### Crystals that contain oxygen: volume per atom and maximum atomic spin moment

For 14 crystals that contain oxygen I have computed the volume per atom and maximum atomic spin moment with PBE, using GPAW. The results are collected in the table below.

```
crystal             structure  volume per atom (Å³)  max. spin moment of an atom (μB)
MnCd3O4                 Pm-3m                12.994                               4.4
MnCrO2               I4_1/amd                11.903                               4.1
Fe3PO7                    R3m                12.313                               4.0
La3Al2FeO9              P-3m1                11.547                               4.0
FeH2SeO5                 C2/c                11.520                               3.5
Sr2NbFeO6              P4/mmm                12.793                               3.3
MnO                  P4_2/mmc                11.688                               3.3
Na2CrO2                  Immm                13.884                               2.9
MnO2                    Fd-3m                11.336                               2.8
Ba3Mn4PbO12             P-3m1                13.032                               2.7
YFeO3        cubic perovskite                10.818                               2.4
NiPO4                  P3_121                13.759                               1.9
NbV2MoO8                 Pmmm                10.998                               1.5
ZrHfTiVO8                Cmm2                11.785                               1.0
```

Of the crystals in the table, MnCd3O4 has the largest maximum atomic spin moment, 4.4 μB, and ZrHfTiVO8 the smallest, 1.0 μB. Between maximum atomic spin moment and volume per atom the table shows no evident connection.